# Table of work function and density of states near the Fermi level: films with (10-11) faces

The table collects calculated work function and density of states near the Fermi level for 11 films with (10-11) faces. The method was PBEsol, and the unnamed program.

| crystal | crystal structure | film | work function (eV) | DOS within 0.2 eV of the Fermi level (states/eV per atom) |
|---|---|---|---|---|
| TiO(10-11) | – | 7 Å, O at the surface | 3.5 | 0.5 |
| CoRh(10-11) | R-3m | 9.0 Å | 4.9 | 1.5 |
| Mn2Al3B10(10-11) | – | 10 Å, Mn at the surface | 4.7 | 0.3 |
| Th2AlCu3(10-11) | – | 10 Å, Al at the surface | 3.5 | 0.7 |
| Sn4As3(10-11) | R-3m | 7.0 Å | 4.4 | 0.3 |
| Ta6V7(10-11) | R-3m | 8.5 Å | 4.1 | 1.3 |
| Fe2Ni3(10-11) | R-3m | 6.4 Å | 4.7 | 1.2 |
| Zr13Hf2O10(10-11) | – | 12 Å, Hf at the surface | 3.1 | 0.6 |
| TiB2(10-11) | P6/mmm | 8.1 Å | 4.6 | 0.2 |
| ZrB2(10-11) | P6/mmm | 12.9 Å | 4.2 | 0.2 |
| Ta2N(10-11) | P-31m | 13.4 Å | 3.7 | 0.5 |

The largest work function in the table belongs to CoRh(10-11), at 4.9 eV, and the smallest to Zr13Hf2O10(10-11), at 3.1 eV. Knowing the work function of a crystal in this table tells us little about its density of states near the Fermi level.